The table below lists the Young's modulus, Poisson's ratio and transverse speed of sound of 9 crystals of space group R3m, all calculated with PET-OMAD-S in UPET 0.3.1. Calculations of this kind do not tell us whether all of these crystals can be made. Some of them exist only on paper.

```
crystal      Young's modulus (GPa)  Poisson's ratio  transverse speed of sound (km/s)
TaZnSb2                        4.9            0.482                               0.5
CdSnBiSb                      26.9            0.378                               1.2
InB4Sb5                       59.9            0.353                               1.9
HfNbSiC                      154.1            0.347                               2.5
ZrSiC2                       147.1            0.347                               3.5
Hf3Ta2Nb2N7                  359.6            0.283                               3.3
AlIn4Sb5                      55.4            0.281                               2.0
GeS                           78.1            0.244                               2.7
Ga2CS                        141.8            0.241                               3.4
```

Crystals with a higher transverse speed of sound mostly have a lower Poisson's ratio. A case that runs against it is ZrSiC2, whose transverse speed of sound of 3.5 km/s exceeds the 2.7 km/s of GeS, while its Poisson's ratio of 0.347 is higher than the value for GeS, 0.244. Splitting the table helps: the 4 crystals that contain antimony average 0.373 in Poisson's ratio, while the others average 0.292.